We calculated the isotopically pure lattice thermal conductivity at 300 K, Poisson's ratio and elastic constant C11 of 9 crystals of space group I-4m2 with PET-OMat-S. The runs were done in UPET. The table shows the results.

```
crystal	lattice thermal conductivity at 300 K, single isotopes (W/(m K))	Poisson's ratio	C11 (GPa)
AlGa2As2P	34.4	0.243	129.2
In3AsP2	31.9	0.272	99.3
ZnCd2Te2Se	5.5	0.325	64.8
AlIn2N3	66.1	0.287	256.0
Al2InAsP2	27.2	0.267	128.9
AlIn2P3	29.7	0.269	122.3
B3PN2	166.1	0.181	509.2
Al3Sb2As	28.2	0.256	101.1
In3SbP2	10.9	0.287	85.5
```

The elastic constant C11 and the isotopically pure lattice thermal conductivity at 300 K tend to rise together. A higher elastic constant C11 mostly goes with a higher isotopically pure lattice thermal conductivity at 300 K. The tendency does not hold for Al2InAsP2 and In3AsP2. The elastic constant C11 of Al2InAsP2 is higher (128.9 GPa, against 99.3 GPa for In3AsP2). Its isotopically pure lattice thermal conductivity at 300 K is lower (27.2 W/(m K), against 31.9 W/(m K)). The largest value of the isotopically pure lattice thermal conductivity at 300 K is 166.1 W/(m K), for B3PN2. The smallest is 5.5 W/(m K), for ZnCd2Te2Se.